The table below lists the change in volume per atom and distance to the site's neighbours of 10 bromine-doped crystals, calculated with SevenNet-0+D3(BJ) in SevenNet.

| crystal | crystal structure | defect | change in volume (%) | mean distance to neighbours (Å) |
|---|---|---|---|---|
| As2Te3 | R-3m | Br-doped, cell of 35 atoms | 0.443 | 3.02 |
| SbSeI | Pnma | Br-doped, cell of 24 atoms | -0.954 | 2.95 |
| In4Te2SeS | P3m1 | Br-doped, cell of 32 atoms | 0.133 | 2.90 |
| GaIn3TeSe3 | P3m1 | Br-doped, cell of 32 atoms | 0.282 | 2.84 |
| Sn2SeS3 | P3m1 | Br-doped, cell of 24 atoms | 2.372 | 2.83 |
| Hf2SnS6 | P-3m1 | Br-doped, cell of 36 atoms | 0.240 | 2.73 |
| Ga2TeSe | P3m1 | Br-doped, cell of 48 atoms | 0.218 | 2.71 |
| MgTe | wurtzite | Br-doped, cell of 36 atoms | -0.937 | 2.69 |
| TiSnSeS3 | P3m1 | Br-doped, cell of 24 atoms | 0.267 | 2.65 |
| WMoSe2S2 | P3m1 | Br-doped, cell of 24 atoms | 0.662 | 2.61 |

Knowing the change in volume per atom of a crystal in this table gives no clear indication of its distance to the site's neighbours.